Computed minimum direct gaps for crystals of three elements

Values for minimum direct gaps of 7 crystals of three elements come from PW91 calculations run in Elk 10.4.9. The crystal structures used here were relaxed with PBEsol first. Mean atomic mass comes straight from the formula, not from the calculations.

| crystal | structure | minimum direct gap (eV) | mean atomic mass (u) |
|---|---|---|---|
| InAlN2 | P3m1 | 1.003 | 42 |
| MgZnTe2 | R3m | 1.358 | 86 |
| BaTiO3 | cubic perovskite | 1.928 | 47 |
| KYSe2 | R-3m | 2.675 | 71 |
| KNbO3 | Amm2 | 2.816 | 36 |
| ScGaO3 | R3c | 4.018 | 33 |
| Na2ClF | P4/mmm | 5.349 | 25 |

- A higher mean atomic mass usually goes with a smaller minimum direct gap.
- One exception is KYSe2. Its mean atomic mass is higher than that of InAlN2 (71 u vs 42 u), but its minimum direct gap is larger (2.675 eV vs 1.003 eV).
- The minimum direct gap ranges from 1.003 eV for InAlN2 to 5.349 eV for Na2ClF.